### Films with (100) faces that contain oxygen: surface energy, mean nearest-neighbour distance, work function and band gap

I calculated the surface energy, mean nearest-neighbour distance, work function and band gap of 17 films with (100) faces that contain oxygen with PBE. The program used was VASP. The results are collected in the table.

```
crystal,crystal structure,film,surface energy (J/m²),mean nearest-neighbour distance (Å),work function (eV),band gap (eV)
MoSO(100),Cmmm,6.9 Å,0.32,2.030,4.910,0.00
Rb3PtO2(100),P4_2/mnm,9.7 Å,0.37,2.317,2.147,0.00
TiWO4(100),Imm2,4.0 Å,0.39,1.855,3.705,0.00
InCu3O2(100),P2,13.7 Å,0.41,1.926,3.980,0.00
VO2(100),rutile,9.2 Å,0.46,1.843,5.777,0.00
TiNbO4(100),Cmmm,13.4 Å,0.54,1.920,4.758,0.00
TiIrO4(100),I-4m2,7.7 Å,0.58,1.907,5.840,0.00
SrCu2O3(100),Cmmm,6.0 Å,0.79,2.029,4.088,0.00
MgCu2O3(100),Pmmn,4.1 Å,0.82,1.882,5.013,0.00
TaVO4(100),Cmmm,13.2 Å,0.85,1.932,4.400,0.00
CrMoO4(100),Cmmm,13.0 Å,0.92,1.891,5.654,0.00
ZnTeO4(100),Pnma,14.6 Å,1.02,1.912,5.948,0.00
PtIrO4(100),P-42_1m,9.1 Å,1.38,1.971,6.658,0.00
RhIrO4(100),Cmmm,12.8 Å,1.52,1.966,6.366,0.00
IrWO4(100),Cmmm,9.9 Å,1.68,1.952,5.480,0.00
IrO2(100),rutile,9.1 Å,1.92,1.970,6.357,0.00
Mg5CdO6(100),C2/m,4.6 Å,2.31,2.035,3.836,0.00
```

Rb3PtO2(100) has a mean nearest-neighbour distance of 2.317 Å. This is the largest mean nearest-neighbour distance in the table. VO2(100) has the smallest mean nearest-neighbour distance, at 1.843 Å. There is no obvious pattern linking the surface energy to the mean nearest-neighbour distance in these data.